### Crystals that contain cobalt and their calculated degree of spin polarisation near the Fermi level and density of states near the Fermi level

The following table holds calculated values. It gives the degree of spin polarisation near the Fermi level and density of states near the Fermi level for 8 crystals that contain cobalt. The calculations used vdW-DF in SIESTA. Before these calculations, the structures were relaxed with another method. That method was PBEsol. Mean atomic mass comes directly from the formula. The calculations do not produce it.

```
crystal              degree of spin polarisation (%)  DOS within 0.2 eV of the Fermi level (states/eV per atom)  mean atomic mass (u)
La2TiCoO6 (P4/mmm)                                18                                                       0.14                  48.1
CoNiB (Fmmm)                                      18                                                       0.80                  42.8
CoCu3 (Pmm2)                                      55                                                       0.81                  62.4
CoSi (CsCl type)                                  55                                                       0.89                  43.5
Co2NiPd (P2_1/m)                                  70                                                       0.95                  70.7
FeCo2Ni3 (P4mm)                                   67                                                       1.07                  58.3
Co2Pd (Immm)                                      78                                                       1.11                  74.8
CoNi2Cu4Pt (P4/mmm)                               65                                                       1.22                  78.2
```

In most cases, the crystal with the higher density of states near the Fermi level also has the higher degree of spin polarisation near the Fermi level. CoNi2Cu4Pt and Co2NiPd go against this tendency. The density of states near the Fermi level of CoNi2Cu4Pt is higher, at 1.22 states/eV per atom against 0.95 states/eV per atom. Yet its degree of spin polarisation near the Fermi level is lower, at 65 % against 70 %. Compare CoNiB with CoCu3. Their density of states near the Fermi level is close, at 0.80 states/eV per atom and 0.81 states/eV per atom. Their degree of spin polarisation near the Fermi level is clearly different, at 18 % and 55 %.